The following values of shear modulus, elastic constant C12 and volume per atom were calculated for 8 crystals of space group F-43m with PET-OMAD-S, using UPET.

```
crystal   shear modulus (GPa)  C12 (GPa)  volume per atom (Å³)
Li2CdAg                  12.0         19                  16.9
Li2AgSn                  22.2         48                  17.0
Li2InRh                  25.4         72                  15.1
Li2InPt                  21.0         73                  15.6
Li2GaIr                  39.3         91                  12.9
MgZrGaRu                 35.2        114                  16.5
Si7GeC8                 169.4        131                  10.5
TiAgPtRu                 26.6        202                  15.0
```

As a rule, though with exceptions, the crystals with a higher shear modulus have a smaller volume per atom. The tendency does not hold for MgZrGaRu and Li2InRh. The shear modulus of MgZrGaRu is higher, 35.2 GPa against 25.4 GPa, but its volume per atom, 16.5 Å³, is larger than that of Li2InRh, 15.1 Å³. Li2AgSn shows the largest volume per atom, 17.0 Å³, while Si7GeC8 shows the smallest volume per atom, 10.5 Å³.